The maximum zone-centre phonon frequencies without LO shift of crystals that contain arsenic

For 19 crystals that contain arsenic, the maximum zone-centre phonon frequencies without LO shift were calculated with MACE-MPA-0 using MACE, and the results are collected in the following table. The column for mean atomic mass comes from the chemical formula alone and not from the calculations.

| crystal | structure | max. phonon at Γ, no LO shift (cm⁻¹) | mean atomic mass (u) |
|---|---|---|---|
| Sn2As2O7 | P2_1/c | 862.4 | 45.39 |
| Al2B3As5 | C2 | 404.3 | 46.10 |
| Al4AsPSe3 | P-6m2 | 310.6 | 50.08 |
| ScNi6AsP3 | P-6m2 | 354.3 | 51.36 |
| Fe3Co3AsP2 | Pm | 400.0 | 53.47 |
| Ni8AsC | P4/mmm | 963.1 | 55.65 |
| Al4GaSbAs4 | R3m | 338.7 | 59.91 |
| VCoAs2 | Pmn2_1 | 280.6 | 64.93 |
| MoSiAs | P4/nmm | 349.0 | 66.32 |
| AlGa4As5 | Cm | 331.9 | 68.05 |
| AlGa5As6 | C222 | 332.7 | 68.76 |
| Cd4Cu4AsP3 | P-43m | 255.1 | 72.64 |
| In3AsN2 | I-4m2 | 445.1 | 74.57 |
| CoAuAs2S2 | P2_1 | 326.8 | 78.31 |
| AlInSbAs | P-4m2 | 302.0 | 84.62 |
| PdAs2 | Pa-3 | 236.6 | 85.42 |
| Ga5Sb4As | Imm2 | 222.4 | 91.06 |
| LaZnAgAs2 | P3m1 | 176.6 | 92.40 |
| ErAs | rock salt | 154.4 | 121.09 |

The maximum zone-centre phonon frequency without LO shift ranges from 154.4 cm⁻¹ for ErAs to 963.1 cm⁻¹ for Ni8AsC. As a rule, though not without exceptions, the crystals whose mean atomic mass is higher are those whose maximum zone-centre phonon frequency without LO shift is lower. Not every pair follows this rule. With 74.57 u against 50.08 u, In3AsN2 has a higher mean atomic mass than Al4AsPSe3, but its maximum zone-centre phonon frequency without LO shift is higher: 445.1 cm⁻¹ compared with 310.6 cm⁻¹. Little separates Sn2As2O7 and Al2B3As5 in mean atomic mass (45.39 u and 46.10 u), but their maximum zone-centre phonon frequency without LO shift clearly differs, at 862.4 cm⁻¹ and 404.3 cm⁻¹ respectively.